This entry recorded the distance to the site's neighbours and change in volume per atom of 6 point defects in crystals that contain carbon. All values were calculated at the rev-vdW-DF2 level with VASP 6.6.1.

```
crystal  crystal structure                      defect  mean distance to neighbours (Å)  change in volume (%)
GeSn6C5               P3m1                     6.67% N                           2.2374                 0.462
SiC                  P-6m2  Al-doped, cell of 36 atoms                           1.8811                −0.937
GeSiC2               P-6m2  Bi-doped, cell of 36 atoms                           2.1578                 6.426
C                     R-3m                     3.12% N                           1.4110                −1.187
PtSiSnC                R3m                    12.5% As                           1.9627                −2.048
TiNb2C3              P-3m1                     16.7% N                           2.2319                −0.726
```

Of the crystals listed, GeSn6C5 with 6.67% N had the largest distance to the site's neighbours, 2.2374 Å, and C with 3.12% N had the smallest distance to the site's neighbours, 1.4110 Å. Crystals with a larger change in volume per atom tended to have a larger distance to the site's neighbours as well. The tendency did not hold for Al-doped SiC and PtSiSnC with 12.5% As. With a larger change in volume per atom (−0.937 % against −2.048 %), Al-doped SiC nevertheless had the smaller distance to the site's neighbours of the two (1.8811 Å against 1.9627 Å).